Table: density, formation energy, lattice parameter b and lattice parameter a of crystals of space group Immm that contain nitrogen

Below are 11 crystals of space group Immm that contain nitrogen with their density, formation energy, lattice parameter b and lattice parameter a. All values were calculated with PBE in Quantum ESPRESSO.

| crystal | density (g/cm³) | formation energy (eV/atom) | b (Å) | a (Å) |
|---|---|---|---|---|
| La3Si2N3O4 | 6.6 | -2.169 | 3.73 | 3.64 |
| La3Ti2N3O4 | 6.3 | -2.485 | 4.00 | 3.89 |
| ZrTi2V2N5 | 6.1 | -1.394 | 4.30 | 3.03 |
| Ti2NbN3 | 6.4 | -1.508 | 4.31 | 3.04 |
| Hf3Ti4N7 | 9.2 | -1.716 | 4.39 | 3.11 |
| ZrTi2N3 | 6.0 | -1.697 | 4.40 | 3.09 |
| Zr2VCN2 | 6.7 | -1.185 | 4.44 | 3.21 |
| Hf3V2N5 | 10.8 | -1.403 | 4.44 | 3.12 |
| Hf3Ti2N5 | 10.6 | -1.711 | 4.44 | 3.14 |
| Zr2TiN3 | 6.6 | -1.707 | 4.50 | 3.18 |
| YSc4N5 | 4.6 | -1.846 | 4.61 | 3.24 |

YSc4N5 has the largest lattice parameter b in the table, at 4.61 Å, and La3Si2N3O4 the smallest, at 3.73 Å. The lattice parameter b and the formation energy seem to vary quite independently of each other in these crystals. Bear in mind that these calculations say nothing about whether every one of these crystals can be made. Some are known only as predictions.